The table below lists the mean nearest-neighbour distance, maximum zone-centre phonon frequency without LO shift and formation energy of 12 crystals of space group P-6m2, calculated with LDA in SIESTA.

\begin{tabular}{lrrr}
\hline
crystal & mean nearest-neighbour distance (Å) & max. phonon at Γ, no LO shift (cm⁻¹) & formation energy (eV/atom) \\
\hline
ScBN2 & 1.831 & 946 & -0.42 \\
AgHgN & 2.125 & 628 & 0.58 \\
CdAgN & 2.115 & 621 & 0.38 \\
TiMoS4 & 2.395 & 445 & -1.38 \\
NbSnS4 & 2.532 & 367 & -0.78 \\
ReSeS & 2.463 & 353 & -0.28 \\
TaCo6W & 2.436 & 320 & -0.29 \\
VPBr & 2.438 & 316 & -0.48 \\
NbPBr & 2.568 & 306 & -0.60 \\
ZnPbS2 & 2.652 & 296 & -0.36 \\
Mg2Bi & 3.083 & 225 & -0.03 \\
Cu2TeSe & 2.570 & 198 & 0.06 \\
\hline
\end{tabular}

The lowest maximum zone-centre phonon frequency without LO shift belongs to Cu2TeSe, at 198 cm⁻¹. The highest belongs to ScBN2, at 946 cm⁻¹. On the whole, the mean nearest-neighbour distance tends to be smaller where the maximum zone-centre phonon frequency without LO shift is higher. NbSnS4 and TaCo6W go against this. The maximum zone-centre phonon frequency without LO shift of NbSnS4 is higher (367 cm⁻¹ against 320 cm⁻¹), but its mean nearest-neighbour distance is larger than that of TaCo6W (2.532 Å against 2.436 Å). For the 3 crystals that contain nitrogen, the average maximum zone-centre phonon frequency without LO shift is 732 cm⁻¹. For all the others it is 314 cm⁻¹.